### Computed density of states near the Fermi level, formation energy and volume per atom for crystals that contain nitrogen

You'll find 9 crystals that contain nitrogen listed below together with their density of states near the Fermi level, formation energy and volume per atom, each calculated with PBEsol using VASP 6.6.1.

| crystal | structure | DOS within 0.2 eV of the Fermi level (states/eV per atom) | formation energy (eV/atom) | volume per atom (Å³) |
|---|---|---|---|---|
| Ga3As2N5 | I-4m2 | 0.34 | 0.15 | 12.9 |
| TiNbMo2N4 | Pmmm | 0.59 | -0.94 | 9.9 |
| Hf2TiVN4 | P4mm | 0.49 | -1.73 | 10.3 |
| HfNbW2N4 | P3m1 | 0.46 | -0.85 | 10.4 |
| Ti4TaN5 | Immm | 0.43 | -1.80 | 9.6 |
| AlGa3AsN3 | R3m | 0.14 | -0.45 | 13.4 |
| NbMoN2 | R-3m | 0.63 | -0.73 | 10.2 |
| ZrTaRuN3 | P-6 | 0.59 | -0.68 | 11.3 |
| InN | WC type | 0.17 | 0.50 | 13.0 |

NbMoN2 has the highest density of states near the Fermi level in the table, at 0.63 states/eV per atom, and AlGa3AsN3 the lowest, at 0.14 states/eV per atom. In most cases a larger volume per atom goes with a lower density of states near the Fermi level, although there are exceptions. ZrTaRuN3 has a larger volume per atom than Ti4TaN5 (11.3 Å³ against 9.6 Å³), but its density of states near the Fermi level, 0.59 states/eV per atom, is higher than that of Ti4TaN5, 0.43 states/eV per atom. Averaged over the 3 crystals that contain niobium, the density of states near the Fermi level is 0.56 states/eV per atom. For the others it is 0.36 states/eV per atom.